Lattice parameter c and minimum optical phonon frequency for crystals of the WC type

Included here are 15 crystals of the WC type, each with its lattice parameter c and minimum optical phonon frequency. The calculations were carried out in MACE 0.3.16 at the MACE-MPA-0 level.

\begin{tabular}{lrr}
\hline
crystal & c (Å) & min. optical phonon at Γ (cm⁻¹) \\
\hline
AlAg & 4.432 & 116.1 \\
CoPd & 4.256 & 125.1 \\
ZrS & 3.465 & 282.1 \\
TaCu & 4.594 & 69.4 \\
WC & 2.874 & 579.0 \\
WP & 3.242 & 290.2 \\
AgSn & 4.654 & 62.0 \\
RuW & 4.441 & 77.1 \\
CrN & 2.581 & 306.7 \\
FePd & 4.354 & 116.5 \\
NbRu & 4.384 & 53.4 \\
MnCo & 3.987 & 151.0 \\
LuHf & 5.306 & 61.9 \\
MnNi & 4.081 & 152.3 \\
HfV & 4.543 & -31.1 \\
\hline
\end{tabular}

In most cases, the entries with a higher minimum optical phonon frequency are those with a smaller lattice parameter c. One counter-example is TaCu, whose minimum optical phonon frequency of 69.4 cm⁻¹ is higher than the 53.4 cm⁻¹ of NbRu. Even so, its lattice parameter c is larger, at 4.594 Å compared with 4.384 Å.

WC has the highest minimum optical phonon frequency of all entries, at 579.0 cm⁻¹. At the other end is HfV, with -31.1 cm⁻¹. Taking only the 3 crystals that contain tungsten, the mean minimum optical phonon frequency comes to 315.4 cm⁻¹. The other crystals give a mean of 122.1 cm⁻¹. Phonon frequencies are listed as real numbers, with imaginary frequencies recorded as negative values. Any negative value therefore marks a structure that is not stable in this form.